# Table of volume per atom and density for crystals of three elements

Using MACE 0.3.16 with MACE-MPA-0+D3(BJ), I obtained the volume per atom and density of 11 crystals of three elements, listed in the table below. The column with the mean atomic mass is determined by the formula of each crystal rather than by the calculations.

| crystal | mean atomic mass (u) | volume per atom (Å³) | density (g/cm³) |
|---|---|---|---|
| Mg3H4O5 (P-3m1) | 13.08 | 8.3 | 2.618 |
| InP3O9 (Cc) | 27.06 | 13.4 | 3.343 |
| Ca3MnO4 (C2/m) | 29.90 | 13.1 | 3.782 |
| P8Se11O (P1) | 56.62 | 24.6 | 3.821 |
| Mg5Te3Se2 (Cm) | 66.23 | 29.9 | 3.674 |
| Al3Sb2As (P3m1) | 66.56 | 26.6 | 4.148 |
| Mg6Te5Se (Cm) | 71.90 | 31.8 | 3.759 |
| La4S5O (Cm) | 73.19 | 24.8 | 4.903 |
| In4Te3S3 (Cm) | 93.83 | 26.4 | 5.893 |
| In2TeSe (R3m) | 109.05 | 32.4 | 5.598 |
| Bi5SbTe9 (Cm) | 154.34 | 33.5 | 7.644 |

The mean atomic mass and the volume per atom mostly rise together in this table: a higher mean atomic mass usually goes with a larger volume per atom. The tendency does not hold for La4S5O and Mg5Te3Se2. The mean atomic mass of La4S5O is higher (73.19 u, against 66.23 u for Mg5Te3Se2). Its volume per atom is smaller (24.8 Å³, against 29.9 Å³). The smallest volume per atom in this set is that of Mg3H4O5 (8.3 Å³), and the largest is that of Bi5SbTe9 (33.5 Å³). The mean volume per atom is 16.8 Å³ among the 5 crystals that contain oxygen and 30.1 Å³ among the others.